For 14 films that contain silicon, the table gives the surface energy, mean nearest-neighbour distance and work function calculated with PBEsol in GPAW 26.7.0.

```
crystal           crystal structure    film  surface energy (J/m²)  mean nearest-neighbour distance (Å)  work function (eV)
Si3GeSnC3(11-20)               P3m1   5.0 Å                  1.216                               1.9088                4.78
Si3C(11-20)                    P3m1   5.0 Å                  1.047                               1.9736                5.18
Si4GeC(11-20)                  P3m1   5.4 Å                  0.824                               2.1318                4.84
Si2Ge2SnC(100)                I-4m2   5.5 Å                  0.702                               2.2286                4.88
NiPdSiGe(010)                P2_1/m   3.4 Å                  1.567                               2.2313                4.64
FeSi(001)                     P2_13   6.6 Å                  2.534                               2.2897                4.58
CoPtSiGe(010)                Pmc2_1  18.1 Å                  2.003                               2.3106                4.72
ZrTiSi4(110)                   F222   6.4 Å                  2.250                               2.4990                4.04
W3Si5Ge(100)                   Fmm2   9.1 Å                  2.410                               2.5253                4.45
VMo2Si5Ge(010)                   Cm   6.8 Å                  2.262                               2.5412                4.26
TaSi2(0001)                  P6_422   4.4 Å                  2.414                               2.5585                4.42
NbInSi2(11-20)                  R3m   3.4 Å                  1.059                               2.5611                4.45
NbSi2(0001)                  P6_422   8.8 Å                  2.499                               2.5646                4.05
Hf2Si3Ge(100)                    C2   8.8 Å                  1.889                               2.6075                4.09
```

As a rule, a higher surface energy goes with a smaller work function in this table, though not in every case. Not every pair follows this. For FeSi(001), the surface energy is higher than for ZrTiSi4(110) (2.534 J/m² against 2.250 J/m²), but the work function is larger (4.58 eV against 4.04 eV). Surface energy ranges from 0.702 J/m² for Si2Ge2SnC(100) to 2.534 J/m² for FeSi(001).